## Calculated mean nearest-neighbour distance, surface energy and work function of films with (010) faces that contain carbon

For this exercise we take 8 films with (010) faces that contain carbon and tabulate their mean nearest-neighbour distance, surface energy and work function. Every value was calculated with PBE, using GPAW.

| crystal | crystal structure | film | mean nearest-neighbour distance (Å) | surface energy (J/m²) | work function (eV) |
|---|---|---|---|---|---|
| Si2Ge2SnC(010) | Imm2 | 7.8 Å | 2.2387 | 0.9 | 4.5 |
| Mo2C(010) | Pbcn | 12.1 Å | 2.0834 | 3.0 | 4.1 |
| TiTa4WC6(010) | C2/m | 14.1 Å | 2.1623 | 3.3 | 4.0 |
| HfTiSiC(010) | Pmc2_1 | 14.4 Å | 2.2521 | 1.9 | 4.0 |
| TaNbC2(010) | C2/m | 9.5 Å | 2.1688 | 3.1 | 3.9 |
| TaNbWC3(010) | Imm2 | 4.4 Å | 2.1343 | 1.4 | 3.7 |
| TiTa2C3(010) | Immm | 8.9 Å | 2.1333 | 1.5 | 3.6 |
| ZrTa4C5(010) | Immm | 9.0 Å | 2.1670 | 1.5 | 3.4 |

Knowing the mean nearest-neighbour distance of a crystal in this table tells us little about its surface energy. Although TaNbC2(010) and ZrTa4C5(010) share practically the same mean nearest-neighbour distance (2.1688 Å, 2.1670 Å), their surface energies of 3.1 J/m² and 1.5 J/m² are clearly apart. Looking down the surface energy column, the values run from 0.9 J/m² for Si2Ge2SnC(010) up to 3.3 J/m² for TiTa4WC6(010).